**Crystals that contain aluminium: minimum direct gap and effective hole mass**

For 15 crystals that contain aluminium we ran LDA calculations in SIESTA. The table shows the resulting minimum direct gap and effective hole mass. All structures used here were first relaxed with PBEsol.

| crystal | structure | minimum direct gap (eV) | hole mass (mₑ) |
|---|---|---|---|
| Al3GaO6 | R3 | 4.87 | 1.9 |
| Al2Ga2SiO8 | C2/m | 3.37 | 3.2 |
| ScAlN2 | Pna2_1 | 2.50 | 0.8 |
| YAlN2 | P3m1 | 2.49 | 1.8 |
| Al2CdS4 | spinel | 2.47 | 0.7 |
| AlBi3O6 | R3 | 2.35 | 1.6 |
| ZnAl2S4 | spinel | 2.33 | 0.6 |
| SrZrAl2O6 | P4/mmm | 2.30 | 0.8 |
| Sc2AlN3 | C2/c | 1.44 | 0.4 |
| AlIn2N3 | C2/c | 1.00 | 0.7 |
| Al2BP3 | I-4m2 | 0.90 | 0.3 |
| SrTiAl2O6 | P4/mmm | 0.88 | 0.6 |
| Ba2NbAlO6 | P4/mmm | 0.75 | 1.4 |
| Al2InSbAs2 | I-4m2 | 0.64 | 0.1 |
| AlGaIn4N6 | P3m1 | 0.32 | 0.2 |

On the whole, a larger effective hole mass goes with a larger minimum direct gap in this table. Expect some exceptions. The tendency does not hold for Ba2NbAlO6 and ZnAl2S4. The effective hole mass of Ba2NbAlO6 is 1.4 mₑ and that of ZnAl2S4 is 0.6 mₑ, but the minimum direct gap of Ba2NbAlO6 (0.75 eV) is smaller than that of ZnAl2S4 (2.33 eV). Averaged over the 6 crystals that contain oxygen, the effective hole mass is 1.6 mₑ, compared with 0.6 mₑ for the rest. Some of these crystals exist only on paper, and calculations of this kind do not show whether they can be made.